Here I collect 7 crystals that contain fluorine together with their band gap, minimum optical phonon frequency and formation energy. All values come from my own PBEsol calculations in VASP.

```
crystal,structure,band gap (eV),min. optical phonon at Γ (cm⁻¹),formation energy (eV/atom)
Ag2PtF6,P-3m1,1.704,-111,-1.158
AlH2F,P4/mmm,1.931,218,-1.158
AgBiF4,Pmn2_1,2.060,35,-1.924
PbF2,P4_12_12,4.104,36,-2.305
RbLiMgF4,P4/mmm,5.531,-58,-3.006
NbAlF8,Amm2,4.309,21,-3.173
Li2TiF6,P4_2/mnm,4.609,70,-3.272
```

On the whole, crystals with a higher formation energy have a smaller band gap, though the rule is not strict. I would point to RbLiMgF4 and NbAlF8 as a case that goes against this. Although RbLiMgF4 has the higher formation energy (-3.006 eV/atom, compared with -3.173 eV/atom), its band gap (5.531 eV) is larger than that of NbAlF8 (4.309 eV).

Negative numbers in the frequency column are not physical frequencies below zero. They stand for imaginary frequencies, and these indicate that the structure is unstable in this form.